**Fermi velocities for a set of crystals of three elements**

Listed are 11 crystals of three elements together with their Fermi velocities. The values were calculated in VASP with LDA. The structural parameters on which these values rest were obtained in an earlier relaxation with PBE+D3(BJ). The mean atomic mass in the table is not a result of the calculations but follows directly from the chemical formula.

```
crystal  structure  mean atomic mass (u)  mean Fermi velocity (×10⁵ m/s)
In2BiSb       P4mm                140.09                           6.495
PtTeSe        P3m1                133.88                           5.490
HfTeSe        P3m1                128.35                           4.259
PtTeS         P3m1                118.25                           5.015
HfTeS         P3m1                112.72                           4.006
PtSeS         P3m1                102.04                           4.088
NiTeSe        P3m1                 88.42                           5.707
VTeSe         P3m1                 85.84                           2.682
Fe2AsCl       P4mm                 55.52                           2.622
VPBr          P3m1                 53.94                           1.611
TiSeS          R3m                 52.97                           2.114
```

- Of all entries, the Fermi velocity is highest for In2BiSb and lowest for VPBr, the values being 6.495 ×10⁵ m/s and 1.611 ×10⁵ m/s respectively.
- Taken as a whole, the data suggest that a higher mean atomic mass is usually accompanied by a higher Fermi velocity.
- HfTeSe and NiTeSe illustrate that the relation is not strict: HfTeSe has the higher mean atomic mass of the two (128.35 u against 88.42 u), yet the lower Fermi velocity (4.259 ×10⁵ m/s against 5.707 ×10⁵ m/s).